Results for crystals that contain phosphorus: formation energy and net spin moment per atom

We report the formation energy and net spin moment per atom of 20 crystals that contain phosphorus. All values were computed with PBE+U in VASP 6.6.1.

| crystal | structure | formation energy (eV/atom) | net moment per atom (μB) |
|---|---|---|---|
| EuNi4P2 | P4_2/mnm | -0.63 | 0.996 |
| EuCu4P2 | P4_2/mnm | -0.44 | 0.991 |
| NaCrPO4 | R-3 | -2.38 | 0.571 |
| Mn3P2O8 | P2_1/c | -2.55 | 0.385 |
| CsMn3P5O19 | Cm | -2.39 | 0.321 |
| V3CuP4O16 | Pm | -2.50 | 0.250 |
| MnWP2O8 | P2_1/m | -2.44 | 0.250 |
| MnBPO5 | P3_121 | -2.59 | 0.208 |
| BaNiP2O7 | P-1 | -2.76 | 0.182 |
| BaCoPO5 | C2 | -2.57 | 0.167 |
| Cr2NiP2O10 | P2_1/c | -2.26 | 0.133 |
| NiAgP2O7 | Cc | -1.98 | 0.091 |
| RbMnP3O9 | R3 | -2.66 | 0.000 |
| RbCrPO4 | Pna2_1 | -2.52 | 0.000 |
| Mn3BPO7 | Cm | -2.51 | 0.000 |
| MnAgPO4 | P-1 | -2.13 | 0.000 |
| SrGd2Pd6P6 | Immm | -0.91 | 0.000 |
| NaNiPO4 | Pnma | -2.33 | 0.000 |
| Mn2SbPO6 | Cmcm | -2.31 | 0.000 |
| NaVPO4 | C2/c | -2.53 | 0.000 |

No systematic dependence of the formation energy on the net spin moment per atom appears in these data.